Below are gap between filled and empty levels, change in volume per atom, distance to the site's neighbours and maximum atomic spin moment of 13 point defects in crystals that contain niobium, calculated with HSE06 using the unnamed plane-wave code.

| crystal | crystal structure | defect | gap between filled and empty levels (eV) | change in volume (%) | mean distance to neighbours (Å) | max. spin moment of an atom (μB) |
|---|---|---|---|---|---|---|
| NbTl3S4 | I-43m | 8.33% Hg | 0.78 | -1.354 | 2.97 | 0.36 |
| Ba2LaNbO6 | C2/m | P-doped, cell of 40 atoms | 1.41 | 3.415 | 2.54 | 0.51 |
| HfNb3O6 | R-3 | As-doped, cell of 40 atoms | 0.84 | 2.258 | 2.51 | 0.21 |
| NbInO4 | P2/c | P-doped, cell of 24 atoms | 2.05 | 9.217 | 2.40 | 0.50 |
| La3NbO7 | Pnma | Eu-doped, cell of 44 atoms | 3.33 | -0.605 | 2.37 | 5.98 |
| Ca2Nb2O7 | Fd-3m | Na-doped, cell of 44 atoms | 1.04 | 0.066 | 2.35 | 0.46 |
| ScNbO4 | P2/c | Ca-doped, cell of 24 atoms | 1.36 | 3.590 | 2.33 | 0.48 |
| NbAlO4 | C2/m | Cd-doped, cell of 36 atoms | 1.74 | 4.348 | 2.19 | 0.67 |
| NbGaO4 | C2/m | 16.7% Zn | 1.79 | 1.281 | 2.13 | 0.76 |
| LiNbO3 | R3c | 25% Te | 0.67 | 1.246 | 2.05 | 0.16 |
| KNbO3 | Amm2 | N-doped, cell of 40 atoms | 1.87 | 0.692 | 2.05 | 0.69 |
| Nb2O5 | C2/c | Pt-doped, cell of 28 atoms | 2.24 | -0.833 | 1.98 | 0.70 |
| LaNbO4 | I4_1/a | 12.5% Hf | 0.00 | 0.246 | 1.97 | 0.15 |

At 5.98 μB, the maximum atomic spin moment of Eu-doped La3NbO7 is the largest here. The maximum atomic spin moment of LaNbO4 with 12.5% Hf, 0.15 μB, is the smallest. A larger maximum atomic spin moment usually goes with a larger gap between filled and empty levels. An exception: Cd-doped NbAlO4 has a larger maximum atomic spin moment than P-doped NbInO4 (0.67 μB, 0.50 μB), and still its gap between filled and empty levels is smaller (1.74 eV, 2.05 eV). The maximum atomic spin moment averages 2.21 μB over the 3 crystals that contain lanthanum and 0.50 μB over the rest.